## Calculated band gaps of crystals that contain sulfur

This table summarizes band gaps of 11 crystals that contain sulfur, as computed at the PBEsol level with Quantum ESPRESSO. All structures had previously been relaxed at the rev-vdW-DF2 level. No calculation enters the mean atomic mass, which is fixed by the formula. These results do not establish that every crystal listed can be made, and some are known only from calculations.

| crystal | structure | band gap (eV) | mean atomic mass (u) |
|---|---|---|---|
| TaMoSeS3 | P3m1 | 0.00 | 75 |
| PbSnS2 | R-3m | 0.00 | 98 |
| Mo4TeSe5S2 | P3m1 | 0.18 | 81 |
| PbSnS2 | Pmc2_1 | 0.77 | 98 |
| GeSb4S4 | P-3m1 | 0.00 | 76 |
| HfSeS | R3m | 0.16 | 97 |
| CdPbS2 | Amm2 | 0.00 | 96 |
| CoSO | P3m1 | 0.00 | 36 |
| GeSn3S4 | Cm | 0.60 | 70 |
| MgPbS2 | R3m | 1.20 | 74 |
| CdPbSeS | P6_3mc | 1.00 | 108 |

We see no systematic dependence of mean atomic mass on band gap here. Crystals that contain lead (5 in total) have a mean band gap of 0.59 eV, against 0.16 eV for the others.